**A survey of Fermi velocity and volume per atom in crystals of the CsCl type**

The table summarizes WC results from GPAW for the Fermi velocity and volume per atom of 12 crystals of the CsCl type.

| crystal | mean Fermi velocity (×10⁵ m/s) | volume per atom (Å³) |
|---|---|---|
| FeCo | 3.448 | 11.1 |
| LaMg | 3.742 | 29.9 |
| LuMg | 3.611 | 24.8 |
| CdO | 1.595 | 12.0 |
| NbPt | 4.491 | 16.6 |
| TiMo | 4.176 | 15.3 |
| TiRh | 3.539 | 14.6 |
| SiSn | 13.511 | 20.7 |
| ZnO | 1.470 | 9.3 |
| HfCo | 3.648 | 15.3 |
| HgO | 1.839 | 13.2 |
| FePt | 3.230 | 13.8 |

There is a general trend for the Fermi velocity to be higher where the volume per atom is larger. Not every crystal follows this pattern. Compare LuMg and TiMo, whose volume per atom values are 24.8 Å³ and 15.3 Å³, respectively. Although the volume per atom of LuMg is larger, its Fermi velocity (3.611 ×10⁵ m/s) is lower than that of TiMo (4.176 ×10⁵ m/s). The Fermi velocity spans from 1.470 ×10⁵ m/s for ZnO up to 13.511 ×10⁵ m/s for SiSn. The series ZnO 1.470 ×10⁵ m/s, CdO 1.595 ×10⁵ m/s, HgO 1.839 ×10⁵ m/s shows the Fermi velocity growing steadily as one element moves down its group. The mean Fermi velocity is 1.635 ×10⁵ m/s among the 3 crystals that contain oxygen and 4.822 ×10⁵ m/s among the rest.